Computed band gap and refractive index across crystals that contain strontium

The table below lists the band gap and refractive index of 15 crystals that contain strontium, all calculated with r2SCAN in the unnamed plane-wave code.

| crystal | structure | band gap (eV) | long-wavelength refractive index |
|---|---|---|---|
| SrCl2 | Pnnm | 6.06 | 1.581 |
| SrAs2O6 | P-31m | 4.40 | 1.807 |
| Sr2NbInO6 | Fm-3m | 4.17 | 2.060 |
| Sr2Li2SeSF2 | P4mm | 3.89 | 1.910 |
| SrSiO3 | cubic perovskite | 3.77 | 1.916 |
| Sr4TiSnO8 | C2/m | 3.66 | 2.001 |
| Sr2ScNbO6 | Fm-3m | 3.27 | 2.118 |
| BaSr2O3 | Cmcm | 3.18 | 1.962 |
| SrS | rock salt | 2.92 | 2.067 |
| Ba3SrO8 | Immm | 2.88 | 1.817 |
| Sr4SnPbO8 | C2/m | 2.58 | 1.983 |
| SrSnO3 | R-3c | 2.56 | 1.991 |
| Sr2TeS | P4/mmm | 2.38 | 2.197 |
| SrTiO3 | cubic perovskite | 2.26 | 2.374 |
| SrCu2O2 | I4_1/amd | 2.12 | 2.358 |

On the whole, the band gap and the refractive index move in opposite directions: a larger band gap tends to come with a lower refractive index. Sr2NbInO6 and Ba3SrO8 do not follow this. The band gap of Sr2NbInO6 is larger (4.17 eV versus 2.88 eV), but its refractive index of 2.060 is higher than the 1.817 of Ba3SrO8. The refractive index ranges from 1.581 for SrCl2 up to 2.374 for SrTiO3.